### Maximum gap near the Fermi level and maximum atomic spin moment of point defects in crystals that contain chlorine

Below are 8 point defects in crystals that contain chlorine. For each, maximum gap near the Fermi level and maximum atomic spin moment were computed with LDA in SIESTA. The structures were relaxed beforehand with r2SCAN.

```
crystal    crystal structure                                      defect  max. gap near the Fermi level (eV)  max. spin moment of an atom (μB)
YClO                  P4/nmm                   N-doped, cell of 24 atoms                               3.858                               0.7
CsRbPdCl6              F-43m                Rb vacancy, cell of 35 atoms                               1.089                               0.0
CsClO3                   R3m                  Se-doped, cell of 35 atoms                               4.397                               0.2
ZrTiP2Cl2                  –           Ga-doped, sheet, cell of 36 atoms                               1.096                               0.3
CdCl2                      –           Se-doped, sheet, cell of 36 atoms                               3.046                               0.7
KFeCl4                P2_1/c  Cl vacancy (site 2 of 4), cell of 23 atoms                               1.095                               3.8
BaClF                 P4/nmm                   S-doped, cell of 24 atoms                               4.485                               0.8
K3I2Cl                 P-3m1                   S-doped, cell of 24 atoms                               3.170                               0.9
```

The maximum atomic spin moment ranges from 0.0 μB for the Rb vacancy in CsRbPdCl6 to 3.8 μB for the Cl vacancy in KFeCl4. The maximum atomic spin moment does not follow the maximum gap near the Fermi level in any clear way. The Rb vacancy in CsRbPdCl6 and the Cl vacancy in KFeCl4 match in maximum gap near the Fermi level (1.089 eV, 1.095 eV) but not in maximum atomic spin moment (0.0 μB, 3.8 μB).